The table below lists the mean nearest-neighbour distance and surface energy of 7 films with (11-20) faces. I calculated all values with MACE-MPA-0+D3(BJ) in MACE 0.3.16.

| crystal | crystal structure | film | mean nearest-neighbour distance (Å) | surface energy (J/m²) |
|---|---|---|---|---|
| In4AsP3(11-20) | R3m | 6.3 Å | 2.540 | 0.74 |
| MgZnTe2(11-20) | R3m | 11.0 Å | 2.663 | 0.43 |
| MgZn3O4(11-20) | P3m1 | 4.9 Å | 1.925 | 1.38 |
| Cd3Hg2SeS4(11-20) | R3m | 6.4 Å | 2.526 | 0.47 |
| In5Sb2As3(11-20) | R3m | 8.9 Å | 2.676 | 0.58 |
| MgAlInO4(11-20) | R3m | 6.6 Å | 1.918 | 1.40 |
| CdSnO3(11-20) | R-3 | 11.0 Å | 2.086 | 1.41 |

The mean nearest-neighbour distance ranges from 1.918 Å for MgAlInO4(11-20) up to 2.676 Å for In5Sb2As3(11-20). On the whole, mean nearest-neighbour distance falls as surface energy rises in this table, though not in every case. Among the exceptions I count In4AsP3(11-20) and Cd3Hg2SeS4(11-20). Here the crystal with the higher surface energy, In4AsP3(11-20) (0.74 J/m² against 0.47 J/m²), has the larger mean nearest-neighbour distance (2.540 Å against 2.526 Å).